The table below lists the density and Young's modulus of 13 crystals of space group I-4, calculated with PBEsol in VASP 6.6.1. The mean atomic mass listed in the table follows from the composition and requires no calculation.

```
crystal      mean atomic mass (u)  density (g/cm³)  Young's modulus (GPa)
AlGaIn2Sb4                    102            5.340                   64.0
ZnBeGaCuS4                     42            4.014                  109.5
AlGaCdTe4                     103            5.396                   43.1
Al2CdTe4                       97            5.058                   43.0
NaSrLiGeS4                     40            3.049                   44.2
AlCdAgHgTe4                   120            6.198                   42.1
Si4GeC5                        25            3.823                  420.7
Si4PbC5                        38            5.464                  361.7
AlGa4N5                        38            5.583                  275.1
ZnCdSn2As4                     89            5.596                   71.4
GaCuHg2Te4                    131            7.132                   50.4
Si4SnC5                        29            4.290                  379.6
Si4GeSnC2                      41            4.316                  197.8
```

Of all entries, Si4GeC5 shows the highest Young's modulus, 420.7 GPa, and AlCdAgHgTe4 the lowest, 42.1 GPa. The mean atomic mass tends to be lower where the Young's modulus is higher, although the trend is not strict.

Not all crystals follow this pattern. The Young's modulus is higher for ZnCdSn2As4 (71.4 GPa) than for NaSrLiGeS4 (44.2 GPa), whereas the mean atomic mass of ZnCdSn2As4 (89 u) is higher than that of NaSrLiGeS4 (40 u). Another departure concerns GaCuHg2Te4, whose Young's modulus of 50.4 GPa exceeds the 43.0 GPa of Al2CdTe4, while its mean atomic mass of 131 u is higher than the 97 u obtained for Al2CdTe4. Down the group, the Young's modulus decreases at each step: Si4GeC5 420.7 GPa, Si4SnC5 379.6 GPa, Si4PbC5 361.7 GPa. Those 4 crystals that contain silicon show a mean Young's modulus of 339.9 GPa, whereas the others show 82.5 GPa.